# Mean nearest-neighbour distance and surface energy across films with (110) faces that contain niobium

We report mean nearest-neighbour distance and surface energy of 11 films with (110) faces that contain niobium, all computed with MACE-MPA-0 using MACE 0.3.16.

| crystal | crystal structure | film | mean nearest-neighbour distance (Å) | surface energy (J/m²) |
|---|---|---|---|---|
| Nb(110) | bcc | 13.9 Å | 2.873 | 2.054 |
| TaNb3(110) | Fm-3m | 6.9 Å | 2.850 | 2.073 |
| TaNbW3(110) | I4mm | 6.8 Å | 2.721 | 2.915 |
| NbWGe4(110) | C2/m | 9.3 Å | 2.698 | 1.456 |
| Nb2GaRh(110) | Pmmm | 4.6 Å | 2.682 | 1.672 |
| TiNbGe4(110) | F222 | 4.4 Å | 2.626 | 1.196 |
| NbAs(110) | I4_1md | 6.1 Å | 2.555 | 1.688 |
| NbCoPb(110) | half-Heusler | 8.5 Å | 2.539 | 1.461 |
| NbCr2WN2(110) | P4mm | 6.4 Å | 2.026 | 1.774 |
| NbNO(110) | I4_1md | 7.0 Å | 1.913 | 1.237 |
| Nb2O5(110) | C2/m | 3.7 Å | 1.865 | 0.579 |

Where the mean nearest-neighbour distance is larger, the surface energy is usually higher too. Counter to this, the surface energy of NbWGe4(110) (1.456 J/m²) is lower than that of NbCr2WN2(110) (1.774 J/m²), although NbWGe4(110) has the larger mean nearest-neighbour distance (2.698 Å against 2.026 Å). Nb(110) likewise departs from the trend relative to TaNbW3(110), combining a larger mean nearest-neighbour distance (2.873 Å vs. 2.721 Å) with a lower surface energy (2.054 J/m² vs. 2.915 J/m²).